Calculated surface energy, ionisation energy and mean nearest-neighbour distance for films that contain magnesium

The values in the following table, the surface energy, ionisation energy and mean nearest-neighbour distance of 7 films that contain magnesium, were obtained from PW91 calculations in SIESTA.

| crystal | crystal structure | film | surface energy (J/m²) | ionisation energy (eV) | mean nearest-neighbour distance (Å) |
|---|---|---|---|---|---|
| CaMg2Bi2(0001) | P-3m1 | 7.6 Å | 0.56 | 3.522 | 2.970 |
| Mg2ZnO3(001) | Immm | 9.1 Å | 2.21 | 4.101 | 2.060 |
| MgZnO2(11-20) | R-3m | 6.0 Å | 1.93 | 4.603 | 2.023 |
| MgO(001) | rock salt | 8.4 Å | 1.01 | 5.122 | 2.127 |
| MgTe(11-20) | wurtzite | 6.8 Å | 0.34 | 5.750 | 2.784 |
| MgZnTe2(100) | Pmn2_1 | 4.5 Å | 0.26 | 5.803 | 2.668 |
| MgSe(11-20) | wurtzite | 6.3 Å | 0.48 | 6.035 | 2.562 |

The ionisation energy ranges from 3.522 eV for CaMg2Bi2(0001) up to 6.035 eV for MgSe(11-20). On the whole, the surface energy is lower where the ionisation energy is higher, although the rule is not strict. Not every pair fits, however. Compared with CaMg2Bi2(0001), MgZnO2(11-20) has the higher ionisation energy, 4.603 eV against 3.522 eV, and still its surface energy of 1.93 J/m² is higher than the 0.56 J/m² of CaMg2Bi2(0001).